### Comparison of Poisson's ratio and elastic constant C44 across crystals of four elements

This page collects the Poisson's ratio and elastic constant C44 of 9 crystals of four elements, as calculated with LDA in CP2K.

| crystal | structure | Poisson's ratio | C44 (GPa) |
|---|---|---|---|
| ZnHgTeSe | R3m | 0.3409 | 17 |
| Al2GaInO6 | R3 | 0.2915 | 91 |
| TiVCN | P4/mmm | 0.2217 | 209 |
| AlGaPN | R3m | 0.2851 | 56 |
| La2SnPbO6 | R-3 | 0.3154 | 33 |
| Cd2Sn2TeSe3 | P4/mmm | 0.2918 | 19 |
| Al2GaAs2P | I-4m2 | 0.2560 | 59 |
| ScAsTe2Se | R3m | 0.2299 | 41 |
| SnPb2Te2S | P-3m1 | 0.2451 | 53 |

On the whole, crystals with a higher elastic constant C44 have a lower Poisson's ratio, though the trend is not strict. Comparing Al2GaInO6 and ScAsTe2Se shows an exception. The elastic constant C44 is higher for Al2GaInO6 (91 GPa) than for ScAsTe2Se (41 GPa). The Poisson's ratio, however, is higher for Al2GaInO6 (0.2915) than for ScAsTe2Se (0.2299).